# Distance to the site's neighbours and substitution energy of tin-doped crystals

This table holds the distance to the site's neighbours and substitution energy that I calculated for 16 tin-doped crystals. The calculations were done with PET-MAD-S 1.6 in UPET.

```
crystal     crystal structure                      defect  mean distance to neighbours (Å)  substitution energy (eV)
Al2Ga2SiO8               C2/m  Sn-doped, cell of 26 atoms                            1.967                       3.5
AlGaO3                    R3c  Sn-doped, cell of 40 atoms                            2.047                       5.1
ZrN                 rock salt  Sn-doped, cell of 32 atoms                            2.270                       5.7
Al6Ni2CuPt               P3m1  Sn-doped, cell of 30 atoms                            2.546                       1.2
CaCuSb               P6_3/mmc  Sn-doped, cell of 24 atoms                            2.557                       1.2
Al2AsP                    R3m  Sn-doped, cell of 28 atoms                            2.560                       1.3
LaCuSi               P6_3/mmc  Sn-doped, cell of 24 atoms                            2.600                       0.2
Cu                        fcc  Sn-doped, cell of 27 atoms                            2.625                       0.6
AlInSbP                   R3m  Sn-doped, cell of 28 atoms                            2.688                       0.9
Al3Ni2                  P-3m1  Sn-doped, cell of 30 atoms                            2.745                       0.8
AlW2Si3                  P4mm  Sn-doped, cell of 24 atoms                            2.748                       1.9
MgCuSi                  P-62m  Sn-doped, cell of 27 atoms                            2.751                       0.1
Al3GaBiSb3               Pmm2  Sn-doped, cell of 32 atoms                            2.843                       0.5
Al2Cu                   P-3m1  Sn-doped, cell of 27 atoms                            2.855                       1.0
Al6Re                    Cmcm  Sn-doped, cell of 28 atoms                            2.920                       1.0
Nb3Al                   Pm-3n  Sn-doped, cell of 32 atoms                            2.975                       0.0
```

Crystals with a higher substitution energy mostly have a smaller distance to the site's neighbours. An exception is Sn-doped Al2Cu: its substitution energy (1.0 eV) is higher than that of Sn-doped LaCuSi (0.2 eV), yet its distance to the site's neighbours (2.855 Å) is larger than that of Sn-doped LaCuSi (2.600 Å). The largest distance to the site's neighbours in the table belongs to Sn-doped Nb3Al (2.975 Å), the smallest to Sn-doped Al2Ga2SiO8 (1.967 Å).